# Log entry: bulk modulus and volume per atom of crystals of 5 elements

The table holds 13 crystals of 5 elements with their bulk modulus and volume per atom, all calculated with PET-MAD-S 1.6 using UPET.

| crystal | structure | bulk modulus (GPa) | volume per atom (Å³) |
|---|---|---|---|
| Zn2Sn2SbAsP2 | P1 | 59 | 25.3 |
| Ge8Sn4Te8SeS3 | P3m1 | 29 | 27.6 |
| Rb4SrMgZn2F12 | I4/mmm | 65 | 15.3 |
| Zn3Cd3Te4SeS | Pm | 45 | 29.0 |
| MgZn4Cd3Se3S5 | Cm | 61 | 23.2 |
| Zn4Si2GeSnN8 | P1 | 180 | 11.3 |
| YScAlInN4 | Pm | 193 | 11.7 |
| Ba4Mg2In2Si3Ge | Fmm2 | 40 | 30.8 |
| In4Ag3AuI4N4 | C2 | 55 | 24.2 |
| Ga2InSbAsP | Pmn2_1 | 58 | 25.4 |
| Al2In4Sb4PN | P-4m2 | 58 | 27.6 |
| Cd2Hg2TeSeS2 | Pm | 48 | 28.9 |
| Al3GaSbAs2P | Amm2 | 65 | 23.8 |

The bulk modulus and the volume per atom tend to move in opposite directions in this table, although a few rows break the pattern. Compare Zn3Cd3Te4SeS and Ge8Sn4Te8SeS3. The bulk modulus of Zn3Cd3Te4SeS is higher (45 GPa against 29 GPa), and still its volume per atom is larger (29.0 Å³ against 27.6 Å³). Mean volume per atom: 18.7 Å³ over the 4 crystals that contain nitrogen, 25.5 Å³ over all others.